Formation energy and mean nearest-neighbour distance computed for crystals of space group R-3m

Listed below are the formation energy and mean nearest-neighbour distance of 14 crystals of space group R-3m. All values were calculated with PBEsol using VASP 6.6.1.

```
crystal     formation energy (eV/atom)  mean nearest-neighbour distance (Å)
Au2BrO3                           0.04                                2.193
HfTa3N4                          -1.30                                2.195
Zr4NbN5                          -1.82                                2.252
Y3N2                             -1.49                                2.369
KPt2Se3                          -0.62                                2.597
LiScTe2                          -1.19                                2.915
Ti2TaB6                          -1.02                                1.960
YHf2                              0.12                                3.093
LiLa2Ag3                         -0.15                                2.916
Zr2AlRh4Bi                       -0.74                                2.635
VMn4Cr2W                         -0.01                                2.408
CaSnN2                            0.02                                2.037
BaHgSe2                          -1.02                                2.639
Ag4AsBr                           0.09                                2.628
```

For these crystals, the mean nearest-neighbour distance shows no clear dependence on the formation energy. YHf2 has the largest mean nearest-neighbour distance of the table, 3.093 Å, and Ti2TaB6 the smallest, 1.960 Å.